We ran rev-vdW-DF2 calculations in VASP 6.6.1 for 10 single layers that contain sulfur and report their electron affinity, ionisation energy and minimum direct gap in the following table.

| crystal | electron affinity (eV) | ionisation energy (eV) | minimum direct gap (eV) |
|---|---|---|---|
| CoSbS3 | 5.1 | 5.39 | 0.3 |
| Hf4TiSnS12 | 6.0 | 6.51 | 0.5 |
| Ge4SeS3 | 3.6 | 4.77 | 1.3 |
| PdPt3S8 | 5.3 | 6.52 | 1.4 |
| GaIn3Se3S | 4.8 | 6.20 | 1.5 |
| NbS2Br2 | 4.2 | 5.77 | 1.6 |
| Ga3In3Se4S2 | 4.6 | 6.12 | 1.6 |
| In2SeS | 4.7 | 6.35 | 1.7 |
| Sb2S2O | 3.7 | 5.50 | 1.8 |
| GePbS3 | 3.9 | 6.08 | 2.2 |

The highest ionisation energy belongs to PdPt3S8, at 6.52 eV. The lowest belongs to Ge4SeS3, at 4.77 eV. As a rule, the electron affinity tends to be larger where the ionisation energy is higher. Compare Ga3In3Se4S2 and CoSbS3: Ga3In3Se4S2 has a higher ionisation energy, 6.12 eV against 5.39 eV, and still its electron affinity of 4.6 eV is smaller than the 5.1 eV of CoSbS3.